Listed below are the band gap and effective hole mass of 8 crystals of space group Cm, as calculated with AM05 in SIESTA. Before these calculations, all structures were relaxed with r2SCAN.

```
crystal         band gap (eV)  hole mass (mₑ)
GeC7                    1.503            0.54
Ti2SnPb3O9              2.324            0.64
Ge3C5                   1.032            0.47
Sr2Mg3CdBi2Sb2          0.615            0.13
ZnCd5Te3Se3             0.470            0.18
Zn6Al3GaO12             1.696            1.27
ZrTiSnPb3O9             2.555            0.72
Cd5SeS4                 1.060            0.29
```

On the whole, a larger band gap tends to come with a larger effective hole mass. Ti2SnPb3O9 and Zn6Al3GaO12 go against this tendency. With a band gap of 2.324 eV, Ti2SnPb3O9 is above Zn6Al3GaO12 (1.696 eV), while the effective hole mass of Ti2SnPb3O9, 0.64 mₑ, is smaller than that of Zn6Al3GaO12, 1.27 mₑ. Looking at the effective hole mass column, the values range from 0.13 mₑ for Sr2Mg3CdBi2Sb2 up to 1.27 mₑ for Zn6Al3GaO12. Averaged over the 3 crystals that contain oxygen, the effective hole mass is 0.88 mₑ. For the remaining crystals the mean is 0.32 mₑ.